Table of density and volume per atom for 12 crystals of space group I4_1/amd. The calculations were done in UPET with PET-MAD-S 1.6+D3(BJ). The mean atomic mass doesn't depend on the calculations at all. It follows from the formula.

```
crystal  density (g/cm³)  mean atomic mass (u)  volume per atom (Å³)
SiO2               3.942                  20.0                   8.4
ZrSiO4             4.666                  30.6                  10.9
GeO2               5.651                  34.9                  10.2
YAsO4              4.847                  38.0                  13.0
LaVO4              4.675                  42.3                  15.0
HfSiO4             6.987                  45.1                  10.7
CuCl               4.149                  49.5                  19.8
SnO2               6.145                  50.2                  13.6
TeCl4              3.037                  53.9                  29.5
BaCu2O2            6.086                  59.3                  16.2
TeI4               5.034                 127.0                  41.9
AuBr               8.266                 138.4                  27.8
```

On the whole, crystals with a larger volume per atom also have a higher mean atomic mass, though not every pair follows this. Not every pair follows it. For YAsO4 the volume per atom is 13.0 Å³ and for HfSiO4 it is 10.7 Å³, but the mean atomic mass of YAsO4 (38.0 u) is lower than that of HfSiO4 (45.1 u). Swapping one element for the next one down its group raises the volume per atom each time: SiO2 8.4 Å³, GeO2 10.2 Å³, SnO2 13.6 Å³.